### Density, lattice parameter c and volume per atom in a set of crystals with the hcp structure

Here we have calculated the density, lattice parameter c and volume per atom for 10 crystals with the hcp structure, using SevenNet-0 as the method and SevenNet as the program, and collected the results in a table.

<table>
<tr><th>crystal</th><th>density (g/cm³)</th><th>c (Å)</th><th>volume per atom (Å³)</th></tr>
<tr><td>Y</td><td>4.5</td><td>5.852</td><td>32.5</td></tr>
<tr><td>Zr</td><td>6.5</td><td>5.240</td><td>23.5</td></tr>
<tr><td>Sb</td><td>7.3</td><td>5.536</td><td>27.6</td></tr>
<tr><td>Nb</td><td>8.1</td><td>5.218</td><td>19.0</td></tr>
<tr><td>Ni</td><td>9.0</td><td>4.064</td><td>10.8</td></tr>
<tr><td>Fe</td><td>9.0</td><td>3.891</td><td>10.3</td></tr>
<tr><td>Rh</td><td>12.0</td><td>4.437</td><td>14.3</td></tr>
<tr><td>Hf</td><td>13.2</td><td>5.136</td><td>22.5</td></tr>
<tr><td>Au</td><td>18.0</td><td>4.856</td><td>18.2</td></tr>
<tr><td>Os</td><td>22.0</td><td>4.353</td><td>14.4</td></tr>
</table>

Of all the crystals listed, Os has the highest density (22.0 g/cm³) and Y the lowest (4.5 g/cm³). As a rule of thumb for this table, a larger lattice parameter c mostly comes with a lower density, even if not every pair of crystals follows it. Not every pair follows the trend, however. Au has a larger lattice parameter c than Fe, with 4.856 Å compared with 3.891 Å, but its density of 18.0 g/cm³ is higher than the 9.0 g/cm³ of Fe.